Formation energy, volume per atom and band gap of crystals of space group I-4

For 7 crystals of space group I-4, formation energy, volume per atom and band gap were calculated with PBE using CP2K 2026.2. The results are listed below.

| crystal | formation energy (eV/atom) | volume per atom (Å³) | band gap (eV) |
|---|---|---|---|
| Ca2MgGe2Pb | -0.2875 | 29.703 | 0.000 |
| Li2AlGaTe4 | -0.7594 | 30.451 | 1.719 |
| BaSrSnPbO6 | -1.8845 | 15.225 | 0.453 |
| ZrHf2TiO8 | -3.3934 | 11.101 | 3.329 |
| MgZnCd2Se4 | -0.7935 | 27.699 | 1.017 |
| In2CdSe4 | -0.5949 | 30.501 | 0.923 |
| ZrHfSi2O8 | -3.0487 | 9.935 | 4.231 |

Band gap generally runs against formation energy: crystals whose formation energy is higher mostly have a smaller band gap. The tendency does not hold for Li2AlGaTe4 and BaSrSnPbO6. With formation energy values of -0.7594 eV/atom and -1.8845 eV/atom, the band gap of Li2AlGaTe4 is larger: 1.719 eV against 0.453 eV.